Here we consider 10 films with (11-20) faces and report their surface energy and mean nearest-neighbour distance, which were calculated at the PET-OMat-S level with UPET.

\begin{tabular}{lrrrr}
\hline
crystal & crystal structure & film & surface energy (J/m²) & mean nearest-neighbour distance (Å) \\
\hline
TiSiC2(11-20) & P3m1 & 6.5 Å & 1.79 & 1.872 \\
LiTaO3(11-20) & R3c & 5.1 Å & 0.94 & 1.875 \\
ZrTi2WC4(11-20) & R-3m & 7.8 Å & 2.88 & 2.102 \\
Co2PBr(11-20) & P-6m2 & 4.9 Å & 0.52 & 2.220 \\
Ni2SeS(11-20) & P-6m2 & 7.0 Å & 0.25 & 2.260 \\
Zr2CS(11-20) & P6\_3/mmc & 8.5 Å & 2.06 & 2.331 \\
CoRh(11-20) & WC type & 5.2 Å & 2.39 & 2.487 \\
TaAl(11-20) & WC type & 5.9 Å & 1.88 & 2.746 \\
NbAl(11-20) & WC type & 10.3 Å & 1.68 & 2.779 \\
Cs3BrCl2(11-20) & P-3m1 & 9.9 Å & 0.16 & 3.427 \\
\hline
\end{tabular}

Within this table, the surface energy and the mean nearest-neighbour distance show no clear relation to each other. Of all entries, Cs3BrCl2(11-20) shows the largest mean nearest-neighbour distance and TiSiC2(11-20) the smallest.